Results for crystals that contain tantalum, effective hole mass and minimum direct gap

What follows is a table of effective hole mass and minimum direct gap for 7 crystals that contain tantalum, computed with r2SCAN in the unnamed code. Structures came from an earlier relaxation with PBE.

```
crystal             hole mass (mₑ)  minimum direct gap (eV)
Ca2TaSbO6 (I4/m)             0.384                     1.90
YTaPb2O6 (Amm2)              0.775                     3.58
Lu2TaNbO8 (P2)               2.135                     4.21
Lu2TaPO8 (Cm)                2.946                     3.80
Li7TaO6 (R3)                 1.207                     5.11
Sr2TaSbO6 (I4/m)             0.372                     2.08
Cs4TaBiCl12 (R-3m)           3.258                     1.36
```

Comparing effective hole mass with minimum direct gap across the table, I don't see a clear pattern. Cs4TaBiCl12 has the largest effective hole mass here (3.258 mₑ), and Sr2TaSbO6 the smallest (0.372 mₑ).

Whether every crystal here can be made is not something these calculations show. Some are known only on paper.